Below are 8 crystals that contain antimony with their elastic constant C13, elastic constant C33 and density, calculated with PET-MAD-S 1.6 using UPET 0.3.1.

\begin{tabular}{lrrr}
\hline
crystal & C13 (GPa) & C33 (GPa) & density (g/cm³) \\
\hline
B4Sb2AsP (P-42m) & 71 & 243 & 5.370 \\
LiCu2SbS4 (I-42m) & 49 & 81 & 3.964 \\
Ga5SbAs6 (P31m) & 45 & 70 & 5.148 \\
Ga4Sb2AsP (P-42m) & 41 & 92 & 5.206 \\
In3AgSb2Te2 (P-4m2) & 36 & 53 & 5.717 \\
CaAg4SbP (R3m) & 34 & 80 & 7.149 \\
Ba2NbSbS6 (P-3m1) & 7 & 50 & 4.307 \\
GaSbAsP (R3m) & 5 & 31 & 4.381 \\
\hline
\end{tabular}

By elastic constant C13, B4Sb2AsP comes out on top with 71 GPa and GaSbAsP at the bottom with 5 GPa. Crystals with a higher elastic constant C13 tend to have a higher elastic constant C33 as well. LiCu2SbS4 and Ga4Sb2AsP are an exception. LiCu2SbS4 has a higher elastic constant C13 than Ga4Sb2AsP (49 GPa and 41 GPa), but a lower elastic constant C33 (81 GPa and 92 GPa).